## Crystals that contain bromine: net spin moments per atom

We calculated the net spin moments per atom of 6 crystals that contain bromine with r2SCAN+rVV10, using VASP 6.6.1, and collect the values below. The crystal structures had been relaxed with rVV10 before these calculations. Unlike the other columns, the mean atomic mass comes from the formula and not from the calculations.

```
crystal,structure,mean atomic mass (u),net moment per atom (μB)
FeBrCl,P3m1,57.1,1.333
CrGaS2Br2,Pmm2,57.6,0.500
Mn2AsBr,P3m1,66.2,0.002
FeBr2,CdI2 type,71.9,1.333
ScVBr6,P-31m,71.9,0.250
VMoBr6,P-31m,78.3,0.625
```

Across the table, the net spin moment per atom and the mean atomic mass vary without a clear connection.